Calculations with r2SCAN in the unnamed code give the distance to the site's neighbours and change in volume per atom of the 7 point defects in crystals that contain niobium listed in the table below.

| crystal | crystal structure | defect | mean distance to neighbours (Å) | change in volume (%) |
|---|---|---|---|---|
| HfNb3O6 | R-3 | La-doped, cell of 40 atoms | 2.34 | 2.84 |
| NbPbS2 | P6_3/mmc | I-doped, cell of 32 atoms | 2.79 | 2.27 |
| TaNbN2 | Imm2 | 12.5% B | 2.24 | 1.86 |
| Ta2NbN3 | R32 | Hf-doped, cell of 24 atoms | 2.26 | 0.75 |
| HfNbCN | R3m | B-doped, cell of 28 atoms | 2.26 | 0.64 |
| HfNb3Mo2N6 | P3m1 | 4.17% O | 2.29 | 0.46 |
| Nb3Pt | Pm-3n | 25% Ni | 2.83 | −1.36 |

Of all the crystals in the table, La-doped HfNb3O6 has the largest change in volume per atom, 2.84 %, and Nb3Pt with 25% Ni the smallest, −1.36 %. In this set of crystals, knowing the distance to the site's neighbours tells us little about the change in volume per atom. The two show no clear connection.